**Crystals of space group P4/mmm: shortest interatomic distance and density**

The table below lists the shortest interatomic distance and density of 7 crystals of space group P4/mmm, as calculated with PBEsol in the unnamed code. While the other quantities are calculated, the mean atomic mass is fixed by the chemical formula.

```
crystal  shortest distance (Å)  density (g/cm³)  mean atomic mass (u)
SrVHO2                    1.82              5.3                    34
Rb2MnF5                   1.86              3.5                    40
FeSi2                     2.33              5.1                    37
K2PtBr4                   2.43              4.2                    85
Ga2Cu                     2.48              7.5                    68
MnPt                      2.68             14.5                   125
NbRu                      2.73             10.4                    97
```

- At the upper end of the shortest interatomic distance values stands NbRu, with 2.73 Å. At the lower end stands SrVHO2, with 1.82 Å.
- For most pairs of crystals in the table, the one with the larger shortest interatomic distance also has the higher mean atomic mass.
- FeSi2 and Rb2MnF5 illustrate that the relation is not strict: FeSi2 has the larger shortest interatomic distance of the two (2.33 Å against 1.86 Å), yet the lower mean atomic mass (37 u against 40 u).